Here we look at 11 crystals of two elements. The table shows their Fermi velocities. We calculated these values with vdW-DF-cx, using VASP. Keep in mind how the structures were prepared. They were relaxed earlier with PBE. The mean atomic mass was not computed by the program. It is simply worked out from the formula.

```
crystal   structure  mean atomic mass (u)  mean Fermi velocity (×10⁵ m/s)
ZnIn           Pmma                  90.1                           11.74
In2Au           R3m                 142.2                           10.58
In2Cu           R3m                  97.7                           10.41
MgZn           Pmma                  44.8                            9.79
In2Ag           R3m                 112.5                            9.60
NbW2           Fmmm                 153.5                            7.83
Li3In        I4/mmm                  33.9                            7.78
ZrHf           R-3m                 134.9                            4.44
TiSi           Cmmm                  38.0                            4.29
Pt3W         I4/mmm                 192.3                            4.11
ScZr3    Cu3Au type                  79.7                            3.24
```

The mean atomic mass does not rise or fall in any clear way with the Fermi velocity. For these crystals, the two seem unrelated. Consider In2Cu 10.41 ×10⁵ m/s, In2Ag 9.60 ×10⁵ m/s, In2Au 10.58 ×10⁵ m/s. From one crystal to the next, one element moves down its group. The Fermi velocity goes up at some steps and down at others.